This section looks at 14 crystals of three elements. For each of them, the Debye temperature and elastic constant C33 were calculated with MACE-MPA-0, using MACE.

```json
[
  {"crystal": "Hf4TaC5 (I4/mmm)", "elastic Debye temperature (K)": 588, "C33 (GPa)": 623.8},
  {"crystal": "MnNiPt (P3m1)", "elastic Debye temperature (K)": 317, "C33 (GPa)": 276.9},
  {"crystal": "MnCo5Ni2 (I4/mmm)", "elastic Debye temperature (K)": 506, "C33 (GPa)": 252.7},
  {"crystal": "CoNiCu (I4mm)", "elastic Debye temperature (K)": 441, "C33 (GPa)": 246.2},
  {"crystal": "AlNiCu2 (R-3m)", "elastic Debye temperature (K)": 411, "C33 (GPa)": 237.4},
  {"crystal": "VCoGe (P6_3/mmc)", "elastic Debye temperature (K)": 377, "C33 (GPa)": 219.5},
  {"crystal": "Ni3RuSi8 (P4/mmm)", "elastic Debye temperature (K)": 400, "C33 (GPa)": 207.1},
  {"crystal": "GePb6C5 (P31m)", "elastic Debye temperature (K)": 230, "C33 (GPa)": 143.5},
  {"crystal": "EuGdO2 (R3m)", "elastic Debye temperature (K)": 269, "C33 (GPa)": 135.0},
  {"crystal": "Fe2SbSe (P-6m2)", "elastic Debye temperature (K)": 289, "C33 (GPa)": 127.8},
  {"crystal": "ZrNiGe2 (P4/nmm)", "elastic Debye temperature (K)": 402, "C33 (GPa)": 127.2},
  {"crystal": "In3As2P (P3m1)", "elastic Debye temperature (K)": 232, "C33 (GPa)": 102.2},
  {"crystal": "AgAu2Sn3 (P-6m2)", "elastic Debye temperature (K)": 131, "C33 (GPa)": 101.5},
  {"crystal": "SrLiSn (P6_3/mmc)", "elastic Debye temperature (K)": 230, "C33 (GPa)": 39.9}
]
```

The elastic constant C33 and the Debye temperature seem to follow each other: in most cases, a crystal with a higher elastic constant C33 also has a higher Debye temperature. An exception is MnNiPt: its elastic constant C33 is higher than that of AlNiCu2 (276.9 GPa against 237.4 GPa), yet its Debye temperature is lower (317 K against 411 K). Looking at the elastic constant C33, the two ends of the range are Hf4TaC5 with 623.8 GPa and SrLiSn with 39.9 GPa.